## Results for crystals of space group I4mm: volume per atom and density

We start with 10 crystals of space group I4mm. Their volume per atom and density were calculated with PBE in VASP, and the table shows the results. Unlike the other columns, the mean atomic mass needs no calculation of this kind, since it is fixed by the formula.

| crystal | mean atomic mass (u) | volume per atom (Å³) | density (g/cm³) |
|---|---|---|---|
| RbBr | 82.69 | 43.0 | 3.2 |
| SiBi2Te5 | 135.51 | 34.8 | 6.5 |
| Sn3Se | 108.78 | 25.9 | 7.0 |
| LiBr | 43.42 | 20.9 | 3.4 |
| Mg2BeS3 | 25.63 | 20.4 | 2.1 |
| SnBi2O5 | 77.08 | 19.4 | 6.6 |
| LiCl | 21.20 | 17.1 | 2.1 |
| NaTa3O3 | 87.69 | 12.2 | 11.9 |
| MgO | 20.15 | 9.6 | 3.5 |
| LiF | 12.97 | 8.3 | 2.6 |

The volume per atom is largest for RbBr (43.0 Å³) and smallest for LiF (8.3 Å³). As a rule, though not without exceptions, the crystals whose volume per atom is larger also have a higher mean atomic mass. Not every pair follows this pattern. Compare LiBr and NaTa3O3: LiBr has the larger volume per atom, 20.9 Å³ to 12.2 Å³, and still its mean atomic mass, 43.42 u, is lower than the 87.69 u of NaTa3O3.